# Computed volume per atom and density of crystals of space group P4/nmm

The following 13 crystals of space group P4/nmm were calculated with PBE in VASP 6.6.1, and the table reports their volume per atom and density. The mean atomic mass is not a calculated result but follows directly from the chemical formula.

```
crystal  volume per atom (Å³)  mean atomic mass (u)  density (g/cm³)
TaPtCl                  17.25                   137            13.20
AlAu2                   18.09                   140            12.88
IrF                     13.74                   106            12.76
LuTa2                   23.53                   179            12.63
InBiO                   21.59                   113             8.71
La2Ta2O                 25.71                   131             8.47
LaCuSb2                 25.21                   111             7.34
CeTe2                   31.05                   132             7.05
NaTa                    24.56                   102             6.89
LiHgS                   20.31                    80             6.53
SiSb2                   24.28                    91             6.19
SrSiSn                  29.74                    78             4.36
Cs2NdSe                 67.48                   122             3.01
```

In general, the volume per atom falls as the density rises, though not in every case. A case that does not fit is the comparison of La2Ta2O (density 8.47 g/cm³, volume per atom 25.71 Å³) with LiHgS (density 6.53 g/cm³, volume per atom 20.31 Å³), where the higher density is accompanied by a larger volume per atom. Density is mean atomic mass over volume per atom. For La2Ta2O, the mean atomic mass of 131 u exceeds the 80 u of LiHgS by enough to make La2Ta2O the denser of the two, even though each of its atoms occupies more volume. Another exception concerns CeTe2 and SiSb2. Although the density of CeTe2 (7.05 g/cm³) is higher than that of SiSb2 (6.19 g/cm³), the volume per atom of CeTe2 (31.05 Å³) is larger than that of SiSb2 (24.28 Å³). The atoms of CeTe2 are on average heavier than those of SiSb2 (132 u against 91 u). This outweighs the larger volume per atom of CeTe2 and makes it the denser crystal, since density is the mean atomic mass divided by the volume per atom. The volumes per atom range from 13.74 Å³ for IrF to 67.48 Å³ for Cs2NdSe.